This table covers 14 crystals of space group R-3m. Their maximum zone-centre phonon frequency without LO shift, minimum optical phonon frequency and volume per atom were calculated with PBEsol using SIESTA 5.4.2. The column of mean atomic masses is taken from the formulas and not from the calculations.

\begin{tabular}{lrrrr}
\hline
crystal & max. phonon at Γ, no LO shift (cm⁻¹) & min. optical phonon at Γ (cm⁻¹) & volume per atom (Å³) & mean atomic mass (u) \\
\hline
SiGe & 486 & 82.0 & 21.684 & 50 \\
Sc2In3N5 & 594 & 77.3 & 12.177 & 50 \\
NaInS2 & 282 & 133.9 & 21.093 & 50 \\
MgNiO2 & 539 & 252.1 & 9.175 & 29 \\
ZrSn3S8 & 326 & -26.2 & 23.133 & 59 \\
Bi & 96 & 65.3 & 34.844 & 209 \\
Au & 132 & 35.9 & 17.321 & 197 \\
RbYS2 & 270 & 78.2 & 26.554 & 60 \\
LiAlO2 & 725 & 275.7 & 8.164 & 16 \\
AgBiSe2 & 161 & 76.1 & 23.905 & 119 \\
MgZrBi2 & 189 & 81.1 & 27.221 & 133 \\
Ba2PI & 213 & 58.7 & 38.866 & 108 \\
LiGaTe2 & 266 & 50.6 & 24.128 & 83 \\
LiVO2 & 616 & 301.3 & 8.253 & 22 \\
\hline
\end{tabular}

The volume per atom and the mean atomic mass mostly rise together in this table. Against the trend, RbYS2 combines a larger volume per atom than Au (26.554 Å³ versus 17.321 Å³) with a lower mean atomic mass (60 u versus 197 u). In this set the volume per atom is largest for Ba2PI (38.866 Å³) and smallest for LiAlO2 (8.164 Å³). Split by whether they contain oxygen, the crystals give mean volumes per atom of 8.531 Å³ for the 3 that do and 24.630 Å³ for the others. Imaginary phonon frequencies appear in the table with a negative sign. If one is present, the structure is not stable in the form shown.